# The shear modulus, mean nearest-neighbour distance and lattice parameter b of crystals of space group Imm2 that contain oxygen

For this report I calculated the shear modulus, mean nearest-neighbour distance and lattice parameter b of 11 crystals of space group Imm2 that contain oxygen, using PET-OMat-S in UPET 0.3.1, and the results are gathered in the table below.

| crystal | shear modulus (GPa) | mean nearest-neighbour distance (Å) | b (Å) |
|---|---|---|---|
| NbVO4 | 22.6 | 1.9119 | 6.3380 |
| TiWO4 | 24.2 | 1.8871 | 6.3297 |
| Hf2SiPbO8 | 75.6 | 1.9343 | 6.7825 |
| VMoSn2O8 | 82.3 | 2.0115 | 6.6608 |
| TiTa2MoO8 | 85.1 | 2.0059 | 6.7945 |
| TiTa2VO8 | 85.2 | 1.9831 | 6.7193 |
| TaNbAl2O8 | 87.0 | 1.9155 | 6.5405 |
| TiTa2CrO8 | 88.8 | 1.9915 | 6.7165 |
| TiTa2IrO8 | 89.7 | 1.9988 | 6.8103 |
| TiTa2NbO8 | 92.4 | 2.0025 | 6.9006 |
| CrOsW2O12 | 97.8 | 1.8769 | 7.6738 |

- On the whole, crystals with a higher shear modulus also have a larger lattice parameter b, although the pattern is not perfect.
- TaNbAl2O8 and Hf2SiPbO8 are a case where the tendency fails, since TaNbAl2O8 has the higher shear modulus (87.0 GPa compared with 75.6 GPa) but a lattice parameter b that is smaller (6.5405 Å compared with 6.7825 Å).
- Likewise, TiTa2CrO8 has a higher shear modulus than TiTa2MoO8 (88.8 GPa and 85.1 GPa respectively), but the lattice parameter b of TiTa2CrO8 is smaller, with 6.7165 Å against 6.7945 Å.
- The shear modulus ranges from 22.6 GPa for NbVO4 up to 97.8 GPa for CrOsW2O12.
- The mean shear modulus is 88.0 GPa for the 6 crystals that contain tantalum and 60.5 GPa for all the others.